The 18 crystals of space group Immm that contain carbon in the following table were each treated with PET-OMat-S in UPET, and the table shows the calculated shear modulus, lattice parameter b and lattice parameter a.

```
crystal    shear modulus (GPa)  b (Å)   a (Å)
Hf2NbC3                 177.63   4.59  3.2452
Zr2VC3                  153.60   4.57  3.2073
HfNb2C3                 168.63   4.55  3.2134
Hf2Ta3C5                187.50   4.54  3.2089
HfNb2CN2                116.29   4.53  3.1945
HfTa2C3                 189.99   4.53  3.1997
Zr2NbCN2                146.83   4.52  3.2500
TaNb2C3                 167.09   4.49  3.1780
Ta2NbC3                 173.82   4.49  3.1705
TiNb2C3                 167.79   4.45  3.1484
Nb3CN2                  144.00   4.43  3.1501
Ta2VC3                  174.69   4.40  3.1122
Ta2NbV2C5               179.17   4.38  3.1056
HfV2C3                  154.02   4.37  3.0621
Li3NiC4                  48.36   4.22  3.4692
Ti2VCN2                 169.31   4.19  3.0097
Cr3CN2                  102.72   4.11  2.9171
V3CN2                   142.85   4.10  2.9281
```

The lattice parameter a and the lattice parameter b broadly move together. A crystal with a larger lattice parameter a will usually have a larger lattice parameter b, though not always. The trend does not hold everywhere. Compare Li3NiC4 and HfNb2CN2, with a lattice parameter a of 3.4692 Å and 3.1945 Å respectively. Although Li3NiC4 has the larger lattice parameter a, its lattice parameter b of 4.22 Å is smaller than the 4.53 Å found for HfNb2CN2. The same is true of Zr2NbCN2 and Zr2VC3. With a lattice parameter a of 3.2500 Å, Zr2NbCN2 sits above Zr2VC3 at 3.2073 Å, yet the lattice parameter b of Zr2NbCN2 (4.52 Å) is smaller than that of Zr2VC3 (4.57 Å). Hf2NbC3 has the largest lattice parameter b in the table, at 4.59 Å, whereas the smallest lattice parameter b belongs to V3CN2, at 4.10 Å.